Computed work function and surface energy across films with (100) faces

Below are 10 films with (100) faces with their work function and surface energy, as calculated using SIESTA 5.4.2 with PBE.

```
crystal	crystal structure	film	work function (eV)	surface energy (J/m²)
TiVO4(100)	Cmmm	9.8 Å	5.85	0.656
SrCu2Sb2(100)	P4/nmm	9.2 Å	3.81	0.683
CoIrSiGe(100)	P2_1	14.1 Å	4.42	1.302
NiPdSi2(100)	Pmn2_1	8.5 Å	4.55	1.633
NiPd(100)	C2/m	17.4 Å	4.88	1.708
Sc3GaIn2N6(100)	C2/m	14.5 Å	3.88	1.766
Fe3Co2Pd(100)	Cmmm	8.0 Å	4.39	2.189
ZrHfN(100)	Pmn2_1	8.2 Å	2.63	2.391
ZrHfNbN3(100)	P2_1/m	16.7 Å	3.81	2.508
YSc5N6(100)	C2/m	4.9 Å	2.68	3.088
```

The largest work function in the table belongs to TiVO4(100) (5.85 eV), the smallest to ZrHfN(100) (2.63 eV). By and large, surface energy decreases as work function increases across these crystals. One exception: NiPd(100) has the larger work function (4.88 eV against 3.81 eV for SrCu2Sb2(100)), yet its surface energy (1.708 J/m²) is higher than that of SrCu2Sb2(100) (0.683 J/m²). For SrCu2Sb2(100) and Sc3GaIn2N6(100), work function is almost identical at 3.81 eV and 3.88 eV, whereas surface energy differs clearly, at 0.683 J/m² and 1.766 J/m². Splitting the table, the 4 crystals that contain nitrogen average 3.25 eV in work function, while the remaining ones average 4.65 eV.